This table gives density, volume per atom and formation energy for 12 crystals of space group Cmmm that contain gold. Calculations done in the unnamed plane-wave code at the r2SCAN level.

```json
[
  {"crystal": "AuBiF4", "density (g/cm³)": 7.0, "volume per atom (Å³)": 19.2, "formation energy (eV/atom)": -1.668},
  {"crystal": "Na6CuAuO4", "density (g/cm³)": 3.7, "volume per atom (Å³)": 17.2, "formation energy (eV/atom)": -1.219},
  {"crystal": "Na6AgAuO4", "density (g/cm³)": 3.9, "volume per atom (Å³)": 17.8, "formation energy (eV/atom)": -1.159},
  {"crystal": "AlAu", "density (g/cm³)": 11.0, "volume per atom (Å³)": 16.9, "formation energy (eV/atom)": -0.264},
  {"crystal": "Al3Au5", "density (g/cm³)": 13.5, "volume per atom (Å³)": 16.4, "formation energy (eV/atom)": -0.240},
  {"crystal": "In3Ni2Au", "density (g/cm³)": 9.8, "volume per atom (Å³)": 18.7, "formation energy (eV/atom)": -0.225},
  {"crystal": "Nb3Au", "density (g/cm³)": 11.1, "volume per atom (Å³)": 17.7, "formation energy (eV/atom)": -0.116},
  {"crystal": "ZnAu3", "density (g/cm³)": 16.2, "volume per atom (Å³)": 16.8, "formation energy (eV/atom)": -0.099},
  {"crystal": "GaAu", "density (g/cm³)": 11.9, "volume per atom (Å³)": 18.6, "formation energy (eV/atom)": -0.088},
  {"crystal": "V5Au", "density (g/cm³)": 9.0, "volume per atom (Å³)": 13.8, "formation energy (eV/atom)": -0.050},
  {"crystal": "AgAu3", "density (g/cm³)": 16.6, "volume per atom (Å³)": 17.4, "formation energy (eV/atom)": -0.048},
  {"crystal": "CuAu3", "density (g/cm³)": 16.7, "volume per atom (Å³)": 16.2, "formation energy (eV/atom)": 0.012}
]
```

Sorting by density roughly sorts by formation energy too. A higher density mostly goes with a higher formation energy. One case that does not fit: Al3Au5 against V5Au. The density of Al3Au5 is higher (13.5 g/cm³ against 9.0 g/cm³). Its formation energy is lower (-0.240 eV/atom against -0.050 eV/atom). For density, CuAu3 is at the top with 16.7 g/cm³ and Na6CuAuO4 at the bottom with 3.7 g/cm³.